## Calculated volume per atom and density of crystals that contain titanium

For this report I calculated the volume per atom and density of 8 crystals that contain titanium with r2SCAN, using GPAW, and the results are collected in the table. The column with the mean atomic mass only depends on the formula, so it is not a calculated result. Not all of these crystals are necessarily possible to make, and calculations like mine cannot show which are. Some exist only on paper.

| crystal | structure | volume per atom (Å³) | mean atomic mass (u) | density (g/cm³) |
|---|---|---|---|---|
| Zr3Hf2Ti3Si8 | Pmm2 | 16.84 | 62.4 | 6.15 |
| HfTiSi3Ge | Cm | 15.69 | 63.9 | 6.76 |
| TiWSi4 | P4/nmm | 13.77 | 57.3 | 6.92 |
| Ti2Ta3Nb3C4 | P3m1 | 13.73 | 80.4 | 9.73 |
| Ti4Mo2CN | P-3m1 | 13.32 | 51.2 | 6.38 |
| Ti3Al2Mo3C4 | P3m1 | 12.39 | 44.5 | 5.96 |
| TiCo2SnO6 | R3 | 10.79 | 38.0 | 5.85 |
| TiNb5N6 | R32 | 10.43 | 49.7 | 7.91 |

Crystals with a larger volume per atom mostly have a higher mean atomic mass as well, though this is a tendency and not a strict rule. An example that breaks the pattern is Zr3Hf2Ti3Si8 compared with Ti2Ta3Nb3C4. Its volume per atom (16.84 Å³) is larger than that of Ti2Ta3Nb3C4 (13.73 Å³), and still its mean atomic mass (62.4 u) is lower than the 80.4 u of Ti2Ta3Nb3C4. I found the largest volume per atom for Zr3Hf2Ti3Si8, at 16.84 Å³, while the smallest belongs to TiNb5N6, at 10.43 Å³.